**Formation energy, band gap and volume per atom of crystals that contain fluorine**

The table below lists the formation energy, band gap and volume per atom of 6 crystals that contain fluorine, calculated with vdW-DF-cx in SIESTA.

| crystal | structure | formation energy (eV/atom) | band gap (eV) | volume per atom (Å³) |
|---|---|---|---|---|
| Ba2CuO2F | R-3m | -2.545 | 2.302 | 21.511 |
| NbO2F | Amm2 | -2.878 | 1.748 | 15.216 |
| NbSe2F | Amm2 | -1.120 | 0.000 | 26.929 |
| NbS2F | Amm2 | -1.408 | 0.000 | 24.017 |
| Ag3SF2 | Immm | -0.792 | 0.000 | 15.756 |
| AgSiF6 | P-1 | -2.356 | 0.000 | 11.877 |

The formation energy ranges from -2.878 eV/atom for NbO2F to -0.792 eV/atom for Ag3SF2. Where the band gap is larger, the formation energy is mostly lower. For Ba2CuO2F (band gap 2.302 eV, formation energy -2.545 eV/atom) and NbO2F (band gap 1.748 eV, formation energy -2.878 eV/atom), the tendency fails: the larger band gap belongs to Ba2CuO2F, yet its formation energy is higher. Moving one element down its group gives the series NbO2F -2.878 eV/atom, NbS2F -1.408 eV/atom, NbSe2F -1.120 eV/atom, and along it the formation energy grows with each step.